# Calculated surface energy, net spin moment per atom, density of states near the Fermi level and work function of films that contain cobalt

The table lists the surface energy, net spin moment per atom, density of states near the Fermi level and work function of 16 films that contain cobalt, calculated with PBEsol in SIESTA 5.4.2.

```
crystal,crystal structure,film,surface energy (J/m²),net moment per atom (μB),DOS within 0.2 eV of the Fermi level (states/eV per atom),work function (eV)
SrCo2As2(101),I4/mmm,11.1 Å,1.208,0.0,0.751,4.12
BeCoNiGe(110),F-43m,7.7 Å,1.828,0.0,0.459,4.84
LaCoCuGe2(100),I-4m2,8.3 Å,1.519,0.1,0.727,3.50
Al2CoAg(110),P4mm,9.0 Å,1.364,0.1,0.660,4.40
CoPdO2(11-20),R-3m,7.0 Å,1.761,0.2,0.554,4.44
TiCoO3(0001),R-3,4.6 Å,0.938,0.6,0.459,5.37
CoRu(11-20),R-3m,3.9 Å,3.299,0.8,1.894,4.06
CoNiCu(11-20),P3m1,4.9 Å,2.939,0.8,1.154,4.12
CoNiPt(110),I4mm,9.3 Å,2.716,1.0,1.259,5.03
Co2Ni2Cu(001),Immm,6.2 Å,3.375,1.0,1.247,4.13
MnCo2Si(110),Heusler,3.9 Å,2.739,1.1,0.906,4.51
MnCoGe(11-20),P6_3/mmc,8.0 Å,2.048,1.1,0.886,4.60
CoNi(001),Pmmn,8.5 Å,3.823,1.2,1.326,3.97
CoRh(001),C2/m,8.6 Å,2.880,1.2,1.508,4.58
MnCo(110),CsCl type,6.0 Å,3.121,2.0,1.192,4.54
Fe2Co(100),Fmmm,4.2 Å,3.236,2.5,1.324,3.57
```

A higher surface energy is, for the most part, accompanied by a higher density of states near the Fermi level. The tendency does not hold for BeCoNiGe(110) and SrCo2As2(101). Although BeCoNiGe(110) has a higher surface energy (1.828 J/m², against 1.208 J/m² for SrCo2As2(101)), its density of states near the Fermi level of 0.459 states/eV per atom is lower than the 0.751 states/eV per atom of SrCo2As2(101). For the 3 crystals that contain germanium, the density of states near the Fermi level averages 0.691 states/eV per atom. The remaining crystals average 1.095 states/eV per atom.